**Maximum atomic spin moment and gap between filled and empty levels across point defects in crystals that contain oxygen**

The table below lists the maximum atomic spin moment and gap between filled and empty levels of 12 point defects in crystals that contain oxygen, calculated with optB88-vdW in VASP 6.6.1. Before these calculations were made, the crystal structures had been relaxed with a different method, r2SCAN.

```
crystal    crystal structure                              defect  max. spin moment of an atom (μB)  gap between filled and empty levels (eV)
LiTaO3                   R3c          Sc-doped, cell of 40 atoms                             0.000                                     0.000
TiZnO3                   R3c          In-doped, cell of 40 atoms                             0.141                                     0.000
MgSiAs2O8               Amm2    H interstitial, cell of 25 atoms                             0.209                                     0.105
YTaO4                   P2/c  Y-on-Ta antisite, cell of 24 atoms                             0.446                                     0.285
MgO                rock salt          Pt-doped, cell of 54 atoms                             1.262                                     0.855
SnO2                  rutile                             3.12% P                             0.387                                     0.154
LaYAl2O6                 R32          Zr-doped, cell of 40 atoms                             0.628                                     0.000
LaTaSi2O8              I-4m2        La vacancy, cell of 47 atoms                             0.230                                     0.000
BiFeO3                   R3c        Fe vacancy, cell of 39 atoms                             3.631                                     0.350
ZrO2                P4_2/nmc        Zr vacancy, cell of 23 atoms                             0.600                                     0.281
CuPbAsO4                 P-1    O interstitial, cell of 29 atoms                             0.518                                     0.224
CaSiO3      cubic perovskite          Bi-doped, cell of 40 atoms                             0.297                                     0.000
```

We can see a general tendency here: where the gap between filled and empty levels is larger, the maximum atomic spin moment is mostly larger as well. SnO2 with 3.12% P is one case that doesn't fit. Its gap between filled and empty levels of 0.154 eV is larger than the 0.000 eV of Zr-doped LaYAl2O6. Its maximum atomic spin moment of 0.387 μB is smaller than the 0.628 μB of Zr-doped LaYAl2O6. Another case of this kind is the H interstitial in MgSiAs2O8 set beside Bi-doped CaSiO3: the gap between filled and empty levels of the H interstitial in MgSiAs2O8 is larger (0.105 eV versus 0.000 eV), whereas its maximum atomic spin moment is smaller, 0.209 μB against 0.297 μB for Bi-doped CaSiO3.